We calculate the band gaps of 9 crystals of space group P3m1 that contain tin. We use PW91 and run the calculations in SIESTA. The table below shows the results. The crystal structures come from an earlier relaxation with PBEsol. Mean atomic mass is a property of the formula. It is not an output of the calculations.

```json
[
  {"crystal": "Ge5Sn3", "mean atomic mass (u)": 89.91, "band gap (eV)": 0.000},
  {"crystal": "Si7Sn5", "mean atomic mass (u)": 65.85, "band gap (eV)": 0.000},
  {"crystal": "MgCdSnO3", "mean atomic mass (u)": 50.57, "band gap (eV)": 0.317},
  {"crystal": "SiGeSn4O8", "mean atomic mass (u)": 50.25, "band gap (eV)": 1.409},
  {"crystal": "HfSiSn2O8", "mean atomic mass (u)": 47.67, "band gap (eV)": 2.733},
  {"crystal": "SiSnC2", "mean atomic mass (u)": 42.70, "band gap (eV)": 0.726},
  {"crystal": "ZrSiSn2O8", "mean atomic mass (u)": 40.39, "band gap (eV)": 2.762},
  {"crystal": "TiSiSn2O8", "mean atomic mass (u)": 36.78, "band gap (eV)": 2.886},
  {"crystal": "SiSn2CO8", "mean atomic mass (u)": 33.79, "band gap (eV)": 1.130}
]
```

The band gap and the mean atomic mass tend to move in opposite directions. A larger band gap usually goes with a lower mean atomic mass. SiSnC2 has a band gap of 0.726 eV and a mean atomic mass of 42.70 u. SiGeSn4O8 has a larger band gap, 1.409 eV. Its mean atomic mass, 50.25 u, is nonetheless higher. This pair goes against the trend. Follow one element down its group: TiSiSn2O8 2.886 eV, ZrSiSn2O8 2.762 eV, HfSiSn2O8 2.733 eV. The band gap falls at each step. Group the crystals. Those that contain oxygen (6 of them) average 1.873 eV in band gap. The remaining ones average 0.242 eV.